### On the distance to the site's neighbours and density of states near the Fermi level of point defects in crystals that contain platinum

The table below collects the distance to the site's neighbours and density of states near the Fermi level of 12 point defects in crystals that contain platinum, all of which were calculated with PBEsol in VASP.

<table>
<tr><th>crystal</th><th>crystal structure</th><th>defect</th><th>mean distance to neighbours (Å)</th><th>DOS within 0.4 eV of the Fermi level (states/eV per atom)</th></tr>
<tr><td>FeNi6Pt</td><td>P4/mmm</td><td>8.33% Au</td><td>2.622</td><td>1.15</td></tr>
<tr><td>Fe6CoPt</td><td>P4/mmm</td><td>8.33% Mn</td><td>2.541</td><td>0.89</td></tr>
<tr><td>CaScPt4</td><td>F-43m</td><td>Ti-doped, cell of 24 atoms</td><td>3.095</td><td>0.67</td></tr>
<tr><td>Pt2SnPb7</td><td>Cm</td><td>14.3% Sb</td><td>3.410</td><td>0.50</td></tr>
<tr><td>Al2Pt</td><td>antifluorite</td><td>Co-doped, cell of 24 atoms</td><td>2.429</td><td>0.43</td></tr>
<tr><td>GaInPt</td><td>half-Heusler</td><td>Zn-doped, cell of 24 atoms</td><td>2.582</td><td>0.42</td></tr>
<tr><td>ZnAgPt2</td><td>P4/mmm</td><td>Cd-doped, cell of 32 atoms</td><td>2.788</td><td>0.42</td></tr>
<tr><td>NiPt3SiGe3</td><td>Pm</td><td>16.7% Pd</td><td>2.700</td><td>0.29</td></tr>
<tr><td>PtSi</td><td>Pnma</td><td>As-doped, cell of 32 atoms</td><td>2.679</td><td>0.26</td></tr>
<tr><td>Pt2Si</td><td>I4/mmm</td><td>Sb-doped, cell of 24 atoms</td><td>2.627</td><td>0.25</td></tr>
<tr><td>PdPtSi2</td><td>Pmn2_1</td><td>12.5% Ga</td><td>2.632</td><td>0.23</td></tr>
<tr><td>PtSe2</td><td>–</td><td>7.14% P, sheet</td><td>2.331</td><td>0.18</td></tr>
</table>

No clear relation between the distance to the site's neighbours and the density of states near the Fermi level emerges from these results. FeNi6Pt with 8.33% Au and Sb-doped Pt2Si have nearly the same distance to the site's neighbours, 2.622 Å and 2.627 Å, yet their values of density of states near the Fermi level differ clearly, at 1.15 states/eV per atom and 0.25 states/eV per atom.